The table below lists the density, band gap, mean nearest-neighbour distance and formation energy of 8 crystals that contain zinc, calculated with MS1 in VASP.

```
crystal                density (g/cm³)  band gap (eV)  mean nearest-neighbour distance (Å)  formation energy (eV/atom)
MgZn3Se4 (P3m1)                   4.66           1.93                               2.4736                      -0.839
ZnCd3S4 (I-42m)                   4.56           1.72                               2.4336                      -0.674
Zn2Be3CdTe3Se3 (P31m)             5.21           1.79                               2.3642                      -0.570
MgZn3S4 (P3m1)                    3.52           2.84                               2.3582                      -0.981
BaZnO2 (Cmcm)                     6.19           2.57                               2.1879                      -2.104
BaSrZn2O4 (Amm2)                  5.83           2.49                               2.1614                      -2.116
SrZnO2 (Cmcm)                     5.45           2.41                               2.1384                      -2.144
TiZnN2 (I-42d)                    4.84           1.95                               1.9596                      -0.852
```

Across the table, the formation energy is usually higher where the mean nearest-neighbour distance is larger. The tendency does not hold for MgZn3Se4 and Zn2Be3CdTe3Se3: MgZn3Se4 has the larger mean nearest-neighbour distance of the two, 2.4736 Å against 2.3642 Å, but its formation energy, -0.839 eV/atom, is lower than that of Zn2Be3CdTe3Se3, -0.570 eV/atom. At 2.4736 Å, MgZn3Se4 has the largest mean nearest-neighbour distance in the table, and TiZnN2, at 1.9596 Å, has the smallest.